Table of volume per atom and elastic constant C11 for crystals of two elements

The table below lists the volume per atom and elastic constant C11 of 10 crystals of two elements, all calculated with PET-OMat-S in UPET.

| crystal | structure | volume per atom (Å³) | C11 (GPa) |
|---|---|---|---|
| VC | rock salt | 9.0 | 595.51 |
| NiSi2 | fluorite | 13.3 | 179.50 |
| V3Pd | Cu3Au type | 14.0 | 155.19 |
| Mo3Si | Pm-3n | 14.7 | 482.99 |
| Li2S | antifluorite | 15.4 | 84.32 |
| PdSi2 | fluorite | 16.3 | 144.73 |
| Ta2Ag | I4/mcm | 18.2 | 272.43 |
| Si3Bi5 | Pm-3m | 28.2 | 131.17 |
| LaCd | CsCl type | 30.5 | 42.96 |
| Th3Na | Cu3Au type | 32.1 | 62.93 |

Of all the crystals in the table, VC has the highest elastic constant C11 at 595.51 GPa, while LaCd has the lowest at 42.96 GPa. The volume per atom and the elastic constant C11 broadly move in opposite directions here, with a larger volume per atom typically paired with a lower elastic constant C11. The tendency does not hold for Mo3Si and NiSi2. Although the volume per atom of Mo3Si is larger (14.7 Å³ against 13.3 Å³), its elastic constant C11 is higher than that of NiSi2 (482.99 GPa against 179.50 GPa). A further exception is found in Ta2Ag and V3Pd, where Ta2Ag has the larger volume per atom of the two (18.2 Å³ versus 14.0 Å³) while its elastic constant C11 (272.43 GPa) is higher than that of V3Pd (155.19 GPa).